The table below lists the volume per atom and minimum optical phonon frequency of 8 crystals of three elements. I calculated all values with rigid-ion Morse in LAMMPS.

| crystal | structure | volume per atom (Å³) | min. optical phonon at Γ (cm⁻¹) |
|---|---|---|---|
| ZnSiO3 | R-3 | 9.07 | 153 |
| MgGeO3 | Pnma | 9.39 | 130 |
| Mg2Ge3O8 | P6_3mc | 10.45 | 72 |
| Zr2TiO6 | Immm | 10.70 | -49 |
| CaTiO3 | I4/mcm | 11.28 | -95 |
| ZrZnO3 | R-3 | 11.72 | 129 |
| ZnSnO3 | I4/mcm | 11.96 | -260 |
| Sr3TiO5 | I4/mcm | 15.71 | -62 |

No crystal in the table has a minimum optical phonon frequency above that of ZnSiO3 (153 cm⁻¹) or below that of ZnSnO3 (-260 cm⁻¹). In most cases, the crystals whose volume per atom is larger are those whose minimum optical phonon frequency is lower. Compare ZrZnO3 with Zr2TiO6: with volume per atom values of 11.72 Å³ and 10.70 Å³, the volume per atom of ZrZnO3 is larger. Its minimum optical phonon frequency, however, is higher, at 129 cm⁻¹ against -49 cm⁻¹. If a frequency in this table is negative, read it as imaginary. I treat an imaginary frequency as a sign that the structure is not stable in the form given here.